For 6 crystals of space group P-3m1 that contain tin, the minimum optical phonon frequency, formation energy, lattice parameter a and bulk modulus were calculated with PBEsol using SIESTA 5.4.2 and are given below.

| crystal | min. optical phonon at Γ (cm⁻¹) | formation energy (eV/atom) | a (Å) | bulk modulus (GPa) |
|---|---|---|---|---|
| Cu5AuSn6 | 48.9 | -0.018 | 4.177 | 95.12 |
| Cd2SnSe3 | 65.9 | -0.528 | 4.096 | 68.03 |
| CoCu5Sn6 | 58.5 | 0.013 | 4.068 | 107.30 |
| CdAuSn2 | 68.5 | -0.082 | 4.489 | 68.55 |
| Au3Sn2Sb4 | 30.6 | 0.054 | 4.757 | 78.62 |
| Hg2SnS3 | 59.7 | -0.407 | 3.946 | 80.81 |

CdAuSn2 has the highest minimum optical phonon frequency in the table at 68.5 cm⁻¹, while Au3Sn2Sb4 has the lowest at 30.6 cm⁻¹. A higher minimum optical phonon frequency mostly goes with a lower formation energy. The trend does not hold for CoCu5Sn6 and Cu5AuSn6. Although the minimum optical phonon frequency of CoCu5Sn6 is higher (58.5 cm⁻¹ versus 48.9 cm⁻¹), its formation energy, 0.013 eV/atom, is higher than that of Cu5AuSn6, -0.018 eV/atom.